Listed here are 9 films with (11-20) faces with their electron affinity and minimum direct gap. The values come from calculations with r2SCAN, run in VASP 6.6.1. The geometries used here come from an earlier relaxation with PBEsol.

| crystal | crystal structure | film | electron affinity (eV) | minimum direct gap (eV) |
|---|---|---|---|---|
| Ge3C(11-20) | P3m1 | 7.2 Å | 4.4 | 0.515 |
| GaInSbAs(11-20) | P3m1 | 6.4 Å | 4.5 | 0.996 |
| Pb2TeSe(11-20) | R-3m | 8.9 Å | 3.7 | 1.232 |
| SiGe4Sn(11-20) | P3m1 | 6.1 Å, H-capped | 3.3 | 1.705 |
| Pb2SeS(11-20) | P3m1 | 10.1 Å | 2.8 | 1.746 |
| Zn3CdHgS5(11-20) | R3m | 7.8 Å | 4.1 | 2.076 |
| AlN(11-20) | wurtzite | 9.3 Å | 2.5 | 3.566 |
| Al2O3(11-20) | R-3c | 9.6 Å | 3.3 | 3.951 |
| BN(11-20) | wurtzite | 5.1 Å | 2.3 | 4.555 |

The minimum direct gap and the electron affinity mostly move in opposite directions in this table. Against the trend, Zn3CdHgS5(11-20) combines a larger minimum direct gap than SiGe4Sn(11-20) (2.076 eV versus 1.705 eV) with a larger electron affinity (4.1 eV versus 3.3 eV). In this set the electron affinity is largest for GaInSbAs(11-20) (4.5 eV) and smallest for BN(11-20) (2.3 eV).